# A table of minimum optical phonon frequency, lattice parameter a and maximum zone-centre phonon frequency without LO shift for crystals with the half-Heusler structure

The table below lists the minimum optical phonon frequency, lattice parameter a and maximum zone-centre phonon frequency without LO shift of 14 crystals with the half-Heusler structure, all calculated with PET-OMAD-S in UPET.

\begin{tabular}{lrrr}
\hline
crystal & min. optical phonon at Γ (cm⁻¹) & a (Å) & max. phonon at Γ, no LO shift (cm⁻¹) \\
\hline
HfInAu & 140 & 6.39 & 163.49 \\
ScAuSi & 220 & 6.12 & 269.01 \\
NbNiSi & 256 & 5.61 & 299.82 \\
MgAuSb & 120 & 6.45 & 196.86 \\
GaCuC & 65 & 5.09 & 270.89 \\
ZrCoAs & 212 & 5.78 & 250.62 \\
HfAlAu & 162 & 6.22 & 262.09 \\
TiCoAs & 244 & 5.54 & 280.21 \\
LiHgN & 157 & 5.41 & 287.46 \\
ZrCoBi & 178 & 6.14 & 219.91 \\
MgPdBi & 132 & 6.42 & 202.65 \\
MgPtSb & 137 & 6.28 & 239.15 \\
BaClF & 72 & 6.82 & 198.01 \\
ScNiBi & 175 & 6.16 & 227.55 \\
\hline
\end{tabular}

There is a general tendency for the lattice parameter a to be smaller in crystals whose maximum zone-centre phonon frequency without LO shift is higher. Exceptions exist. Take NbNiSi: its maximum zone-centre phonon frequency without LO shift, 299.82 cm⁻¹, is higher than that of GaCuC, 270.89 cm⁻¹. Yet its lattice parameter a, 5.61 Å, is larger than that of GaCuC, 5.09 Å.

The largest lattice parameter a in the table belongs to BaClF (6.82 Å). The smallest lattice parameter a belongs to GaCuC (5.09 Å). Splitting the table, the 3 entries that contain magnesium come out at a mean lattice parameter a of 6.38 Å, compared with 5.93 Å for the remainder.